This entry collects maximum shift of a host atom and outward shift of the neighbours of 19 oxygen vacancies. We calculated everything with PBE, using VASP.

```
crystal     crystal structure                                               defect  max. shift of a host atom (Å)  mean outward shift of neighbours (Å)
TaNbAs2O10                 Pm           O vacancy (site 2 of 10), cell of 27 atoms                          1.627                                  0.22
Li2ZrTeO6                  R3            O vacancy (3-fold site), cell of 39 atoms                          0.959                                  0.12
La2TiZnO6                 R-3                          O vacancy, cell of 29 atoms                          0.652                                 −0.18
HfZn2O4                spinel                          O vacancy, cell of 27 atoms                          0.560                                 −0.18
SrHfMoO6                F-43m                          O vacancy, cell of 35 atoms                          0.490                                  0.14
BAsO4                     I-4                          O vacancy, cell of 29 atoms                          0.463                                  0.45
Zn5CdO6                  P3m1            O vacancy (site 1 of 6), cell of 35 atoms                          0.453                                 −0.17
RuBiO3                    R3c                          O vacancy, cell of 29 atoms                          0.429                                 −0.12
WO3                    P2_1/c            O vacancy (site 2 of 6), cell of 31 atoms                          0.379                                  0.36
Ga3InO6                    Cm            O vacancy (site 5 of 6), cell of 29 atoms                          0.368                                 −0.04
TiSiN2O                    Cc                          O vacancy, cell of 29 atoms                          0.287                                 −0.21
MgZn5O6                  P3m1            O vacancy (site 1 of 6), cell of 35 atoms                          0.279                                 −0.20
MgZnO2                     Cm            O vacancy (site 8 of 8), cell of 31 atoms                          0.263                                 −0.13
BaAl5O9              P6_3/mmc            O vacancy (site 3 of 3), cell of 29 atoms                          0.244                                  0.20
MgZn2O3                  P3m1            O vacancy (site 5 of 6), cell of 35 atoms                          0.183                                 −0.13
ZrHfTi2O8                  Pm            O vacancy (site 1 of 8), cell of 23 atoms                          0.162                                 −0.02
SiGeSn2O8                Immm  O vacancy (next to 1 Ge and 2 Sn), cell of 23 atoms                          0.092                                 −0.07
Zr3HfO8                  Amm2            O vacancy (site 2 of 6), cell of 23 atoms                          0.090                                 −0.05
HfO2                 P4_2/nmc                          O vacancy, cell of 23 atoms                          0.081                                 −0.07
```

The O vacancy in BAsO4 comes out with the largest outward shift of the neighbours, 0.45 Å. The smallest outward shift of the neighbours belongs to the O vacancy in TiSiN2O, at −0.21 Å. There is no obvious pattern linking maximum shift of a host atom to outward shift of the neighbours among these crystals. Mean outward shift of the neighbours: −0.17 Å for the 6 crystals that contain zinc, 0.07 Å for all others.